Results for films that contain tellurium: minimum direct gap and ionisation energy

All values in the table come from LDA calculations in VASP, and they cover the minimum direct gap and ionisation energy of 12 films that contain tellurium. These calculations start from structures that had already been relaxed with PBEsol.

| crystal | crystal structure | film | minimum direct gap (eV) | ionisation energy (eV) |
|---|---|---|---|---|
| TeO2(101) | P4_12_12 | 12.2 Å | 2.575 | 6.38 |
| Sb4Te3Se3(010) | C2/m | 4.2 Å | 1.331 | 5.26 |
| GaTlTe2(101) | I4/mcm | 5.3 Å | 0.629 | 5.06 |
| GaInTe5(100) | I-4 | 7.9 Å | 1.133 | 5.48 |
| Na2CdSnTe4(100) | I-42m | 12.3 Å | 0.744 | 5.68 |
| BiSbTe2Se(010) | Cm | 8.5 Å | 0.516 | 4.90 |
| HfGeTe4(110) | Cmc2_1 | 11.5 Å | 0.585 | 4.97 |
| ZnSnTeC(11-20) | R3m | 3.8 Å | 0.805 | 5.31 |
| Pb5Te2Se3(100) | C2/m | 6.4 Å | 0.768 | 4.90 |
| In2TeC(11-20) | R3m | 7.9 Å | 0.717 | 5.08 |
| ZrInAgTe3(010) | P2_1/m | 8.2 Å | 0.751 | 5.20 |
| GeSnTe2(010) | Cm | 8.6 Å | 0.543 | 4.69 |

On the whole, the minimum direct gap rises with the ionisation energy in this table. Against this, Na2CdSnTe4(100) has a higher ionisation energy than Sb4Te3Se3(010) (5.68 eV against 5.26 eV), while its minimum direct gap is smaller: 0.744 eV against 1.331 eV. In terms of minimum direct gap, the range runs from 0.516 eV for BiSbTe2Se(010) up to 2.575 eV for TeO2(101).